**Computed substitution energy, distance to the site's neighbours and change in volume per atom for point defects in crystals that contain gallium**

The table below lists the substitution energy, distance to the site's neighbours and change in volume per atom of 11 point defects in crystals that contain gallium, all calculated with MACE-MPA-0+D3(BJ) in MACE.

| crystal | crystal structure | defect | substitution energy (eV) | mean distance to neighbours (Å) | change in volume (%) |
|---|---|---|---|---|---|
| AlGaBi2O6 | R3 | Mg-doped, cell of 40 atoms | -2.01 | 2.23 | -2.31 |
| GaInTe2 | P-6m2 | Cd-doped, cell of 32 atoms | 0.33 | 2.82 | -0.23 |
| GaIn2N3 | P6_3mc | O-doped, cell of 36 atoms | -2.69 | 2.16 | -0.10 |
| Al2GaIn2As5 | R3m | Si-doped, cell of 30 atoms | 1.31 | 2.49 | 0.03 |
| GaInTeSe | R3m | Sb-doped, −2.4% biaxial strain in the (0001) plane, cell of 28 atoms | 1.41 | 2.77 | 0.06 |
| Ga3InSb2As2 | P3m1 | Mg-doped, +1.6% biaxial strain in the (0001) plane, cell of 32 atoms | -0.44 | 2.69 | 0.10 |
| Al2GaInN4 | I-4 | Ge-doped, cell of 32 atoms | 2.59 | 1.90 | 0.72 |
| AlGa2As3 | Imm2 | Te-doped, cell of 30 atoms | 0.28 | 2.68 | 1.22 |
| AlGa3As2P2 | Cm | Cd-doped, cell of 32 atoms | 1.17 | 2.55 | 1.52 |
| Al2GaInO6 | R3 | Pb-doped, cell of 40 atoms | 6.69 | 2.22 | 3.73 |
| AlGaO3 | C2/m | In-doped, cell of 30 atoms | 4.11 | 2.15 | 3.98 |

- In most cases, the crystals with a higher substitution energy also show a larger change in volume per atom.
- Exceptions exist. For Si-doped Al2GaIn2As5, the substitution energy is 1.31 eV and the change in volume per atom 0.03 %, for Te-doped AlGa2As3 they are 0.28 eV and 1.22 %, so the substitution energy of Si-doped Al2GaIn2As5 is higher while its change in volume per atom is smaller.
- Cd-doped GaInTe2 and Mg-doped Ga3InSb2As2 are another exception: Cd-doped GaInTe2 has the higher substitution energy (0.33 eV against -0.44 eV), yet its change in volume per atom is smaller (-0.23 % against 0.10 %).